Crystals that contain tin: degree of spin polarisation near the Fermi level, density of states near the Fermi level and maximum atomic spin moment

For this exercise I calculated the degree of spin polarisation near the Fermi level, density of states near the Fermi level and maximum atomic spin moment of 8 crystals that contain tin with optB86b-vdW, running VASP 6.6.1, and collected the results in the table below. The crystal structures come from an earlier relaxation with PBEsol. Unlike the other columns, the mean atomic mass needs no calculation beyond the formula.

```
crystal,structure,degree of spin polarisation (%),DOS within 0.2 eV of the Fermi level (states/eV per atom),mean atomic mass (u),max. spin moment of an atom (μB)
MnCu2SnS4,I-4,7.4,0.12,54,4.027
MnCu2SnS4,I-42m,21.1,0.15,54,3.984
MnCu2SnSe4,I-42m,10.2,0.21,77,3.996
MnCu2SnTe4,I-42m,0.2,0.29,101,3.892
Sr2RuSnO6,I4/m,99.6,0.50,49,1.375
Fe3Sn,P6_3/mmc,13.1,0.65,72,2.193
VSn2,P6_222,28.8,0.72,96,0.501
MnCoSn,P6_3/mmc,17.6,0.76,78,2.889
```

Of all entries, MnCu2SnS4 (I-4) has the largest maximum atomic spin moment, at 4.027 μB, and VSn2 the smallest, at 0.501 μB. I see a tendency for density of states near the Fermi level and maximum atomic spin moment to move in opposite directions, with some exceptions. Compare MnCoSn with Sr2RuSnO6: with density of states near the Fermi level values of 0.76 states/eV per atom and 0.50 states/eV per atom, the density of states near the Fermi level of MnCoSn is higher. Its maximum atomic spin moment, however, is larger, at 2.889 μB against 1.375 μB. The 5 crystals that contain manganese have a mean maximum atomic spin moment of 3.758 μB. For the others the mean is 1.356 μB. The series MnCu2SnS4 (I-42m) 3.984 μB, MnCu2SnSe4 3.996 μB, MnCu2SnTe4 3.892 μB replaces one element by the next ones down its group. The maximum atomic spin moment does not rise or fall consistently along it.